For each of 6 crystals of space group I4mm that contain silicon, the table shows the lattice parameter a and density of states near the Fermi level. These figures were computed with LDA, using GPAW 26.7.0.

```
crystal    a (Å)  DOS within 0.2 eV of the Fermi level (states/eV per atom)
LaNiPtSi2   4.14                                                      0.432
WSiGe       3.24                                                      0.156
LuNiPtSi2   3.89                                                      0.404
LaIrSi3     4.24                                                      0.312
MoSiGe      3.23                                                      0.126
VSiGe       3.16                                                      0.411
```

The lattice parameter a ranges from 3.16 Å for VSiGe to 4.24 Å for LaIrSi3. Sorted by density of states near the Fermi level, the crystals show no orderly pattern in their lattice parameters a. Taken as a group, the 3 crystals that contain germanium have a mean lattice parameter a of 3.21 Å. The remaining crystals have a mean of 4.09 Å.